### Defect formation energy and maximum atomic spin moment of rubidium vacancies

r2SCAN calculations in GPAW gave the defect formation energy and maximum atomic spin moment listed here for 7 rubidium vacancies.

| crystal | crystal structure | defect | defect formation energy (eV) | max. spin moment of an atom (μB) |
|---|---|---|---|---|
| CsRbPdCl6 | F-43m | Rb vacancy, cell of 35 atoms | 6.106 | 0.02 |
| RbNiCl3 | P6_3/mmc | Rb vacancy, cell of 29 atoms | 5.103 | 1.51 |
| CsRbICl | P4mm | Rb vacancy, cell of 31 atoms | 4.698 | 0.09 |
| Rb3TaO8 | I-42m | Rb vacancy (8-fold site), cell of 23 atoms | 4.348 | 0.08 |
| Rb4TeS | R-3m | Rb vacancy (4-fold site), cell of 23 atoms | 2.967 | 0.11 |
| RbVBr3 | P6_3/mmc | Rb vacancy, cell of 29 atoms | 2.777 | 2.44 |
| RbH | rock salt | Rb vacancy, cell of 31 atoms | 2.724 | 0.03 |

- The highest defect formation energy belongs to the Rb vacancy in CsRbPdCl6 at 6.106 eV, the lowest defect formation energy to the Rb vacancy in RbH at 2.724 eV.
- No clear trend connects maximum atomic spin moment with defect formation energy in this table.
- Of the crystals, 3 contain chlorine. Their mean defect formation energy is 5.302 eV, against 3.204 eV for the others.